# Point defects in crystals that contain gallium: change in volume per atom and distance to the site's neighbours

The table lists the change in volume per atom and distance to the site's neighbours of 7 point defects in crystals that contain gallium, all calculated with PBE in GPAW 26.7.0.

```
crystal,crystal structure,defect,change in volume (%),mean distance to neighbours (Å)
GaTe,NiAs type,"Si-doped, cell of 36 atoms",-0.421,2.890
ZrGa6W,C2/m,8.33% Ge,0.728,2.856
GaAs,wurtzite,12.5% C,-7.345,2.084
Ga2Cd,CdI2 type,"Zn-doped, cell of 27 atoms",-1.139,3.022
AlGa4InSb6,P3m1,"Cd-doped, cell of 36 atoms",0.708,2.801
GaIn2As3,P3m1,"Pb-doped, cell of 36 atoms",2.096,2.823
GaSb,zinc blende,"Mg-doped, cell of 32 atoms",0.678,2.774
```

There is no clear pattern between change in volume per atom and distance to the site's neighbours across these crystals. Zn-doped Ga2Cd has the largest distance to the site's neighbours in the table, 3.022 Å, while GaAs with 12.5% C has the smallest, 2.084 Å.